Calculated Fermi velocity, volume per atom and density of states near the Fermi level are given for 9 crystals of space group R-3m, using SCAN as implemented in GPAW.

| crystal | mean Fermi velocity (×10⁵ m/s) | volume per atom (Å³) | DOS within 0.2 eV of the Fermi level (states/eV per atom) |
|---|---|---|---|
| Y | 2.5 | 32.9 | 1.7 |
| ZrHf | 4.7 | 22.4 | 1.4 |
| GaAuTe2 | 9.6 | 23.6 | 0.5 |
| LiNiO2 | 1.9 | 8.4 | 0.5 |
| LiGaTe2 | 4.6 | 24.6 | 0.3 |
| RhRu | 6.6 | 13.6 | 0.9 |
| WMo | 7.5 | 16.0 | 0.7 |
| GaInTe2 | 9.5 | 27.1 | 0.4 |
| MgAl | 11.9 | 19.3 | 0.4 |

The tabulated values show no consistent link between volume per atom and density of states near the Fermi level. Among the 3 crystals that contain tellurium, the mean volume per atom is 25.1 Å³. For all others it is 18.8 Å³.